Listed below are 12 point defects in crystals that contain oxygen together with their maximum gap near the Fermi level, defect formation energy and maximum shift of a host atom. These values were obtained from PBE calculations in VASP 6.6.1.

```
crystal	crystal structure	defect	max. gap near the Fermi level (eV)	defect formation energy (eV)	max. shift of a host atom (Å)
Al2GaInO6	R3	Ga-on-Al antisite (site 2 of 2), cell of 40 atoms	2.886	3.02	0.073
MnGa2O4	spinel	Ga vacancy, cell of 27 atoms	1.079	4.28	0.348
MgO	wurtzite	O vacancy, +2.25% biaxial strain in the (0001) plane, cell of 35 atoms	2.049	6.15	0.099
ScIn3O6	R3	In vacancy (site 3 of 3), cell of 29 atoms	1.728	8.00	0.285
LaY2ScO6	R3	Sc-on-Y antisite (site 2 of 2), cell of 40 atoms	4.234	-0.01	0.131
ZnCr2O4	I4_1/amd	O interstitial, cell of 29 atoms	1.253	2.28	0.684
Hf2TiVO8	P2/m	O vacancy (next to 1 Hf and 2 V), cell of 23 atoms	1.562	4.09	0.316
HfGeSn2O8	Cmm2	O vacancy (site 3 of 4), cell of 23 atoms	1.944	3.70	0.649
HfSiO4	F-43m	Si-on-Hf antisite, cell of 24 atoms	4.376	3.17	0.258
Al3GaO6	R3	Ga vacancy, cell of 39 atoms	4.262	8.39	0.237
LiAlO2	R-3m	Li vacancy, cell of 63 atoms	6.205	4.81	0.096
YTaSi2O8	I-4m2	O vacancy (site 1 of 2), cell of 35 atoms	1.778	5.53	0.168
```

The largest maximum gap near the Fermi level in the table belongs to the Li vacancy in LiAlO2 (6.205 eV). The smallest belongs to the Ga vacancy in MnGa2O4 (1.079 eV). In general, crystals with a larger maximum gap near the Fermi level have a smaller maximum shift of a host atom, although the relation is not strict. The tendency is not followed by the Si-on-Hf antisite in HfSiO4 and the O vacancy in MgO. Here the Si-on-Hf antisite in HfSiO4 has the larger maximum gap near the Fermi level, 4.376 eV compared with 2.049 eV, while its maximum shift of a host atom of 0.258 Å is larger than the value of 0.099 Å for the O vacancy in MgO. Averaged over the 3 crystals that contain aluminium, the maximum gap near the Fermi level is 4.451 eV. For the others, the average is 2.223 eV.

Defect energies are stated for neutral defects, with atoms exchanged with the pure elements.